# Band gap, effective hole mass and volume per atom across crystals of three elements

The table below lists the band gap, effective hole mass and volume per atom of 9 crystals of three elements, all calculated with r2SCAN in VASP 6.6.1.

| crystal | structure | band gap (eV) | hole mass (mₑ) | volume per atom (Å³) |
|---|---|---|---|---|
| SrMgS2 | P4/mmm | 2.25 | 0.49 | 23.276 |
| SrMoS4 | I4_1/a | 1.03 | 1.33 | 26.287 |
| HfSn3O8 | Pmmm | 2.36 | 1.55 | 12.225 |
| Si4GeC | C222_1 | 0.59 | 0.39 | 16.416 |
| CsICl2 | R-3m | 2.56 | 1.47 | 36.111 |
| SnCO4 | P321 | 1.49 | 0.69 | 14.524 |
| Zr3SiO8 | Pmmm | 1.90 | 1.13 | 10.263 |
| ZnCd2S3 | I-4m2 | 1.76 | 0.37 | 23.342 |
| SnSiO4 | Pmmm | 2.59 | 1.68 | 10.080 |

Crystals with a larger effective hole mass mostly have a larger band gap as well, although the trend is not strict. One exception to this is SrMoS4, which has a larger effective hole mass than SrMgS2 (1.33 mₑ against 0.49 mₑ), yet its band gap of 1.03 eV is smaller than the 2.25 eV of SrMgS2. SnSiO4 shows the largest band gap in this set, 2.59 eV, and Si4GeC the smallest, 0.59 eV.